## Calculated volume per atom and density of crystals of four elements

The following values of volume per atom and density were calculated for 7 crystals of four elements with PET-OMat-S, using UPET. No calculation is involved in the mean atomic mass, which is determined by the formula.

```
crystal      structure  volume per atom (Å³)  density (g/cm³)  mean atomic mass (u)
ZrHfAlFe         F-43m                  17.0              8.6                 88.14
K2MgHfO4          C2/m                  13.9              5.1                 43.12
Sr2ZrTiO6        Fm-3m                  13.3              5.1                 41.03
Si4Ge4Sn3Pb         Cm                  26.8              5.0                 80.52
AlGaIn2As4        Fmm2                  26.5              4.9                 78.25
BaCa2Ti3O9        Cmmm                  12.2              4.6                 33.67
Mg8Te3SeS4        P3m1                  27.4              3.0                 49.03
```

The volume per atom ranges from 12.2 Å³ for BaCa2Ti3O9 to 27.4 Å³ for Mg8Te3SeS4. Where the mean atomic mass is higher, the volume per atom is usually larger as well. The tendency does not hold for ZrHfAlFe and Mg8Te3SeS4. The mean atomic mass of ZrHfAlFe is higher, 88.14 u against 49.03 u, but its volume per atom, 17.0 Å³, is smaller than that of Mg8Te3SeS4, 27.4 Å³. Averaged over the 3 crystals that contain oxygen, the volume per atom is 13.1 Å³, against 24.4 Å³ for the rest.